Longitudinal speed of sound, bulk modulus, lattice parameter a and Young's modulus of crystals of space group Cmmm

We ran rigid-ion Morse calculations in LAMMPS for 14 crystals of space group Cmmm. The table shows the resulting longitudinal speed of sound, bulk modulus, lattice parameter a and Young's modulus.

```
crystal	longitudinal speed of sound (km/s)	bulk modulus (GPa)	a (Å)	Young's modulus (GPa)
Si3GeO8	10.398	295.53	6.065	384
SiGeO4	9.816	294.71	6.089	386
ZrGe3O8	8.976	275.91	6.300	382
TiSiO4	10.311	267.86	6.123	333
Zr3GeO8	8.872	265.38	6.715	328
TiGeO4	9.331	252.73	6.323	368
ZrTi3O8	9.462	234.14	6.494	328
TiSnO4	8.246	221.55	6.528	314
Ti2Sn3O10	8.010	219.18	6.603	311
BaSr2Zr3O9	7.534	180.99	5.901	256
Mg3ZnO4	8.352	173.28	5.971	259
Ba2CaTi3O9	7.262	166.35	5.605	226
Ba3Ti2SnO9	6.572	159.57	5.702	226
Ba2CaSn3O9	6.455	155.09	5.791	226
```

Across the table, the bulk modulus ranges from 155.09 GPa for Ba2CaSn3O9 to 295.53 GPa for Si3GeO8. The Young's modulus and the bulk modulus mostly go together: a higher Young's modulus usually means a higher bulk modulus. SiGeO4 is an exception. Its Young's modulus is higher than that of Si3GeO8 (386 GPa against 384 GPa), but its bulk modulus is lower (294.71 GPa against 295.53 GPa). The series TiSiO4 267.86 GPa, TiGeO4 252.73 GPa, TiSnO4 221.55 GPa shows the bulk modulus decreasing steadily down the group. The 4 crystals that contain barium have a mean bulk modulus of 165.50 GPa. For the others, the mean is 250.03 GPa.